The following table contains calculated lattice parameter a, density and formation energy for 7 crystals of space group C222 that contain sulfur. The calculations were done with PBEsol in VASP. The mean atomic mass follows from the formula alone and is not a result of the calculations.

```
crystal       a (Å)  density (g/cm³)  mean atomic mass (u)  formation energy (eV/atom)
Sc2GeSnSb2S8   7.59            4.198                 55.80                     -0.7982
Zn3Te2S        5.84            5.394                 80.57                     -0.4919
Ti8SeC2S       6.35            4.598                 43.17                     -0.5345
Hg5TeSe2S2     6.12            7.852                135.26                     -0.1659
ZrHfTi2S8      6.96            4.117                 51.83                     -1.3092
Zr2HfVS8       6.99            4.329                 55.70                     -1.2308
Zr2HfTiS8      7.03            4.204                 55.44                     -1.3937
```

I obtain the largest lattice parameter a for Sc2GeSnSb2S8, with 7.59 Å, and the smallest for Zn3Te2S, with 5.84 Å. The density and the lattice parameter a mostly move in opposite directions in this table: a higher density usually goes with a smaller lattice parameter a. The tendency does not hold for Zr2HfTiS8 and ZrHfTi2S8. The density of Zr2HfTiS8 is higher (4.204 g/cm³, against 4.117 g/cm³ for ZrHfTi2S8). Its lattice parameter a is larger (7.03 Å, against 6.96 Å). The mean lattice parameter a is 6.99 Å among the 3 crystals that contain zirconium and 6.47 Å among the others.